The table lists 12 crystals that contain nitrogen with their bulk modulus, longitudinal speed of sound, shear modulus and mean nearest-neighbour distance. We calculated these values with PBEsol, using VASP 6.6.1.

```json
[
  {"crystal": "Ti3VN4", "structure": "Pm-3m", "bulk modulus (GPa)": 308, "longitudinal speed of sound (km/s)": 10.06, "shear modulus (GPa)": 202.8, "mean nearest-neighbour distance (Å)": 2.0881},
  {"crystal": "Sc3GaN4", "structure": "Cmmm", "bulk modulus (GPa)": 211, "longitudinal speed of sound (km/s)": 8.86, "shear modulus (GPa)": 136.0, "mean nearest-neighbour distance (Å)": 2.1841},
  {"crystal": "TiN", "structure": "zinc blende", "bulk modulus (GPa)": 216, "longitudinal speed of sound (km/s)": 8.69, "shear modulus (GPa)": 85.1, "mean nearest-neighbour distance (Å)": 1.9716},
  {"crystal": "Si3GeSn2N8", "structure": "R3m", "bulk modulus (GPa)": 232, "longitudinal speed of sound (km/s)": 8.57, "shear modulus (GPa)": 151.4, "mean nearest-neighbour distance (Å)": 1.9208},
  {"crystal": "Al4SeCN2", "structure": "I-42m", "bulk modulus (GPa)": 143, "longitudinal speed of sound (km/s)": 8.46, "shear modulus (GPa)": 84.6, "mean nearest-neighbour distance (Å)": 1.9984},
  {"crystal": "Zr3C2N", "structure": "P-3m1", "bulk modulus (GPa)": 246, "longitudinal speed of sound (km/s)": 8.41, "shear modulus (GPa)": 183.1, "mean nearest-neighbour distance (Å)": 2.3015},
  {"crystal": "HfSiGe4N8", "structure": "R3m", "bulk modulus (GPa)": 234, "longitudinal speed of sound (km/s)": 7.48, "shear modulus (GPa)": 119.8, "mean nearest-neighbour distance (Å)": 1.9308},
  {"crystal": "Hf2TiCN2", "structure": "P3m1", "bulk modulus (GPa)": 269, "longitudinal speed of sound (km/s)": 6.78, "shear modulus (GPa)": 184.6, "mean nearest-neighbour distance (Å)": 2.1973},
  {"crystal": "YScIn2N4", "structure": "Pmm2", "bulk modulus (GPa)": 181, "longitudinal speed of sound (km/s)": 6.76, "shear modulus (GPa)": 99.9, "mean nearest-neighbour distance (Å)": 2.2944},
  {"crystal": "Hf3BN2", "structure": "Immm", "bulk modulus (GPa)": 249, "longitudinal speed of sound (km/s)": 6.09, "shear modulus (GPa)": 179.3, "mean nearest-neighbour distance (Å)": 2.2850},
  {"crystal": "InN", "structure": "wurtzite", "bulk modulus (GPa)": 135, "longitudinal speed of sound (km/s)": 5.47, "shear modulus (GPa)": 53.7, "mean nearest-neighbour distance (Å)": 2.1572},
  {"crystal": "Hf4CN", "structure": "Cmmm", "bulk modulus (GPa)": 201, "longitudinal speed of sound (km/s)": 5.09, "shear modulus (GPa)": 106.4, "mean nearest-neighbour distance (Å)": 2.2307}
]
```

The bulk modulus reaches its maximum of 308 GPa for Ti3VN4. Its minimum, 135 GPa, belongs to InN. A higher shear modulus usually goes with a higher bulk modulus in this set. An exception appears for Hf4CN and TiN. Their shear moduli are 106.4 GPa and 85.1 GPa, so the shear modulus of Hf4CN is higher. Their bulk moduli are 201 GPa and 216 GPa, so the bulk modulus of Hf4CN is lower.